Each row of the table is one of 11 crystals of three elements, and the columns give the formation energy and mean nearest-neighbour distance. These values were obtained by calculation with PET-OMat-S in UPET.

| crystal | formation energy (eV/atom) | mean nearest-neighbour distance (Å) |
|---|---|---|
| Al2AgAu (P-1) | −0.23 | 2.64 |
| BaBi2Cl8 (C2/m) | −1.55 | 2.89 |
| LiInTe2 (P3m1) | −0.52 | 2.84 |
| Co2NiSi6 (Cmmm) | −0.44 | 2.31 |
| Ge2SnTe3 (Cm) | −0.16 | 2.88 |
| PdPtTe4 (P-3m1) | −0.39 | 2.72 |
| Ta2AlC (R-3m) | −0.46 | 2.36 |
| K2PtH6 (Fm-3m) | −0.43 | 1.94 |
| Co2SiGe (Pmma) | −0.19 | 2.39 |
| NbVW2 (P2/m) | −0.03 | 2.71 |
| Mg3Al2Pd3 (Pmm2) | −0.48 | 2.74 |

Knowing the formation energy of a crystal in this table tells you little about its mean nearest-neighbour distance.